**Calculated mean nearest-neighbour distance and density of crystals of space group Cc that contain oxygen**

For 14 crystals of space group Cc that contain oxygen, we calculated the mean nearest-neighbour distance and density with r2SCAN as implemented in the unnamed code. The mean atomic mass in the table is not a result of the calculations. It follows directly from the chemical formula.

```json
[
  {"crystal": "NaH3SO5", "mean atomic mass (u)": 14, "mean nearest-neighbour distance (Å)": 1.309, "density (g/cm³)": 2.2},
  {"crystal": "NaH3SeO5", "mean atomic mass (u)": 18, "mean nearest-neighbour distance (Å)": 1.379, "density (g/cm³)": 2.7},
  {"crystal": "SiGeN2O", "mean atomic mass (u)": 29, "mean nearest-neighbour distance (Å)": 1.692, "density (g/cm³)": 3.8},
  {"crystal": "GaCuSiO4", "mean atomic mass (u)": 32, "mean nearest-neighbour distance (Å)": 1.694, "density (g/cm³)": 4.7},
  {"crystal": "ScBS2O", "mean atomic mass (u)": 27, "mean nearest-neighbour distance (Å)": 1.701, "density (g/cm³)": 3.0},
  {"crystal": "TiSiN2O", "mean atomic mass (u)": 24, "mean nearest-neighbour distance (Å)": 1.706, "density (g/cm³)": 2.8},
  {"crystal": "SiSnN2O", "mean atomic mass (u)": 38, "mean nearest-neighbour distance (Å)": 1.732, "density (g/cm³)": 4.3},
  {"crystal": "AlGaO3", "mean atomic mass (u)": 29, "mean nearest-neighbour distance (Å)": 1.739, "density (g/cm³)": 3.5},
  {"crystal": "TiGeN2O", "mean atomic mass (u)": 33, "mean nearest-neighbour distance (Å)": 1.798, "density (g/cm³)": 3.6},
  {"crystal": "Sc4Ga2Ge3O15", "mean atomic mass (u)": 32, "mean nearest-neighbour distance (Å)": 1.850, "density (g/cm³)": 4.4},
  {"crystal": "AgHgAsO3", "mean atomic mass (u)": 72, "mean nearest-neighbour distance (Å)": 1.922, "density (g/cm³)": 7.9},
  {"crystal": "TiGeP2O", "mean atomic mass (u)": 40, "mean nearest-neighbour distance (Å)": 1.992, "density (g/cm³)": 3.2},
  {"crystal": "W2CO", "mean atomic mass (u)": 99, "mean nearest-neighbour distance (Å)": 2.153, "density (g/cm³)": 15.5},
  {"crystal": "BaSrIn2O5", "mean atomic mass (u)": 59, "mean nearest-neighbour distance (Å)": 2.191, "density (g/cm³)": 6.1}
]
```

A higher mean atomic mass generally goes with a larger mean nearest-neighbour distance, although not in every case. The tendency does not hold for SiGeN2O and TiSiN2O. Although SiGeN2O has a higher mean atomic mass, 29 u compared with 24 u, its mean nearest-neighbour distance of 1.692 Å is smaller than the 1.706 Å of TiSiN2O. The mean nearest-neighbour distance is largest for BaSrIn2O5 and smallest for NaH3SO5.